### Change in volume per atom and distance to the site's neighbours in a set of point defects in crystals that contain chlorine

Using UPET 0.3.1 at the PET-OMat-S level, I obtained the change in volume per atom and distance to the site's neighbours for 18 point defects in crystals that contain chlorine, as tabulated below.

| crystal | crystal structure | defect | change in volume (%) | mean distance to neighbours (Å) |
|---|---|---|---|---|
| Rb2ZnNiCl6 | P-3m1 | Ba-doped, cell of 30 atoms | −2.0 | 3.5490 |
| CsTlBrCl | P4mm | Pb-doped, cell of 32 atoms | −1.6 | 2.8027 |
| K2PdCl4 | P4/mmm | Sr-doped, +0.75% biaxial strain in the (001) plane, cell of 28 atoms | −1.2 | 3.0797 |
| KAuCl4 | P2_1/c | Pt-doped, cell of 24 atoms | −0.8 | 2.2865 |
| Y2PCl3 | P4/mmm | S-doped, cell of 24 atoms | −0.7 | 2.8225 |
| RbVCl3 | P6_3/mmc | 5.56% S | −0.4 | 2.3575 |
| LaBr2Cl | Pm | 25% Ca | 0.7 | 3.1082 |
| NaCl | rock salt | Br-doped, cell of 54 atoms | 0.7 | 2.9280 |
| KCl | Immm | Se-doped, −1% biaxial strain in the (110) plane, cell of 32 atoms | 0.8 | 3.1872 |
| CaClF | P6_3/mmc | La-doped, cell of 24 atoms | 1.4 | 2.3785 |
| BaHfGe2Cl | Cc | 12.5% Sn | 1.9 | 2.8846 |
| TlCl | rock salt | I-doped, cell of 32 atoms | 2.0 | 3.4242 |
| Rb2TiCl6 | Fm-3m | Sb-doped, cell of 36 atoms | 2.1 | 2.5484 |
| BaClF | P4/nmm | Te-doped, cell of 24 atoms | 3.7 | 3.4771 |
| ScCu2N2Cl | P-6m2 | Sr-doped, cell of 24 atoms | 4.2 | 2.4722 |
| Li4AgCl5 | R-3m | Hg-doped, cell of 30 atoms | 4.6 | 3.0060 |
| Mg4AsCl5 | P-62m | Te-doped, cell of 30 atoms | 4.6 | 2.7142 |
| CsK5Cl6 | C2/m | 16.7% Te | 5.4 | 3.5252 |

Of all entries, Ba-doped Rb2ZnNiCl6 has the largest distance to the site's neighbours (3.5490 Å) and Pt-doped KAuCl4 the smallest (2.2865 Å). Sorting the crystals by distance to the site's neighbours reveals no clear pattern in the change in volume per atom. I find a similar distance to the site's neighbours for Ba-doped Rb2ZnNiCl6 and CsK5Cl6 with 16.7% Te, 3.5490 Å against 3.5252 Å, while the change in volume per atom separates them clearly, −2.0 % against 5.4 %.